Worked example: surface energy and mean nearest-neighbour distance of films with (001) faces

A table of 10 films with (001) faces is given below, with the surface energy and mean nearest-neighbour distance of each. These quantities were computed with SevenNet-l3i5+D3(BJ), and SevenNet was used for the calculations.

| crystal | crystal structure | film | surface energy (J/m²) | mean nearest-neighbour distance (Å) |
|---|---|---|---|---|
| SiGeO4(001) | P2_1/c | 9.4 Å | 1.95 | 1.73 |
| SiO2(001) | rutile | 12.1 Å | 2.96 | 1.73 |
| TiO2(001) | P4_2/mnm | 8.9 Å | 1.46 | 1.81 |
| GeSnO4(001) | P2_1/c | 7.7 Å | 1.58 | 1.87 |
| Ti2GeSnO8(001) | Immm | 9.8 Å | 0.93 | 1.90 |
| MgHfTiO5(001) | C2/m | 10.1 Å | 1.84 | 1.92 |
| ScTaO4(001) | P2/c | 10.3 Å | 1.58 | 1.94 |
| ZrO2(001) | P2_1/c | 5.2 Å | 1.37 | 2.00 |
| MgO(001) | rock salt | 4.2 Å | 1.30 | 2.10 |
| Ba2HfO4(001) | I4/mmm | 6.8 Å | 0.72 | 2.32 |

A higher surface energy mostly goes with a smaller mean nearest-neighbour distance in this table, but not in every case. Not all crystals follow the trend, as MgHfTiO5(001) and TiO2(001) show. The surface energy is higher for MgHfTiO5(001) (1.84 J/m² versus 1.46 J/m²), but the mean nearest-neighbour distance of MgHfTiO5(001), 1.92 Å, is larger than that of TiO2(001), 1.81 Å.

A further exception is found for ScTaO4(001) and Ti2GeSnO8(001). The higher surface energy is held by ScTaO4(001) (1.58 J/m² against 0.93 J/m²), yet its mean nearest-neighbour distance is larger: 1.94 Å compared with 1.90 Å for Ti2GeSnO8(001). The highest surface energy in the table is found for SiO2(001) (2.96 J/m²), and the lowest surface energy for Ba2HfO4(001) (0.72 J/m²).